## A table of mean nearest-neighbour distance and lattice parameter c for crystals of space group P4/mmm that contain nitrogen

The table lists the mean nearest-neighbour distance and lattice parameter c of 6 crystals of space group P4/mmm that contain nitrogen. All values were calculated with rev-vdW-DF2 in VASP 6.6.1.

| crystal | mean nearest-neighbour distance (Å) | c (Å) |
|---|---|---|
| Ga2PN | 2.3824 | 4.765 |
| ZrNbN2 | 2.2530 | 4.506 |
| ScHfN2 | 2.2462 | 4.492 |
| HfNbN2 | 2.2378 | 4.481 |
| NbMoN2 | 2.1900 | 4.384 |
| TiNbN2 | 2.1716 | 4.343 |

Ranking the crystals by lattice parameter c gives the same sequence as ranking them by mean nearest-neighbour distance, without a single exception.